# The change in volume per atom and substitution energy of cobalt-doped crystals

The table covers 9 cobalt-doped crystals. Its columns give the change in volume per atom and substitution energy, as calculated with PBE in VASP 6.6.1.

| crystal | crystal structure | defect | change in volume (%) | substitution energy (eV) |
|---|---|---|---|---|
| Sr3CrN3 | P6_3/m | Co-doped, cell of 28 atoms | −1.3 | 2.1 |
| Mg3ZnN | Pm-3m | Co-doped, cell of 35 atoms | −0.7 | 1.3 |
| LiH | rock salt | Co-doped, cell of 54 atoms | −1.4 | 1.2 |
| MnB2 | P6/mmm | Co-doped, cell of 24 atoms | −0.5 | 1.2 |
| Ni3Pt | Cu3Au type | Co-doped, cell of 32 atoms | −1.3 | 0.4 |
| PdSe2 | Pa-3 | Co-doped, cell of 24 atoms | −2.6 | 0.0 |
| NiSi2 | fluorite | Co-doped, cell of 24 atoms | −1.1 | −0.6 |
| CuS2 | Pa-3 | Co-doped, cell of 24 atoms | −1.9 | −0.9 |
| BaYCu2O5 | P4/mmm | Co-doped, cell of 36 atoms | 0.1 | −1.4 |

Knowing the change in volume per atom of a crystal in this table says little about its substitution energy. The change in volume per atom ranges from −2.6 % for Co-doped PdSe2 to 0.1 % for Co-doped BaYCu2O5.